Crystals that contain magnesium: band gaps

For 14 crystals that contain magnesium, the table gives the band gaps as calculated with G0W0@PBE in ABINIT. A relaxation with PBE provides the crystal structures for these calculations. The column for mean atomic mass comes from the formula alone.

\begin{tabular}{lrr}
\hline
crystal & mean atomic mass (u) & band gap (eV) \\
\hline
MgCd2TeSe2 (P3m1) & 89 & 1.45 \\
MgTe (zinc blende) & 76 & 3.56 \\
CaMgAsI (Pmm2) & 67 & 1.96 \\
MgSe (rock salt) & 52 & 2.84 \\
NaMgAs (P4/nmm) & 41 & 1.60 \\
SrMg2P2 (P-3m1) & 40 & 2.34 \\
MgZn2O3 (P-3m1) & 34 & 3.11 \\
MgZnO2 (P3m1) & 30 & 3.27 \\
MgS (rock salt) & 28 & 4.23 \\
MgTiO3 (cubic perovskite) & 24 & 2.26 \\
MgTiO3 (P4mm) & 24 & 4.58 \\
MgF2 (rutile) & 21 & 11.13 \\
MgF2 (fluorite) & 21 & 10.08 \\
MgO (rock salt) & 20 & 6.90 \\
\hline
\end{tabular}

At the top of the range for band gap stands MgF2 (rutile) with 11.13 eV. At the bottom stands MgCd2TeSe2 with 1.45 eV. The table shows a tendency for mean atomic mass to fall where band gap rises. One departure is seen for MgTe, whose band gap of 3.56 eV is larger than the 2.26 eV of MgTiO3 (cubic perovskite), while its mean atomic mass of 76 u is higher than the 24 u of MgTiO3 (cubic perovskite). We see a steady fall of the band gap in the series MgO 6.90 eV, MgS 4.23 eV, MgSe 2.84 eV, in which one element moves down its group.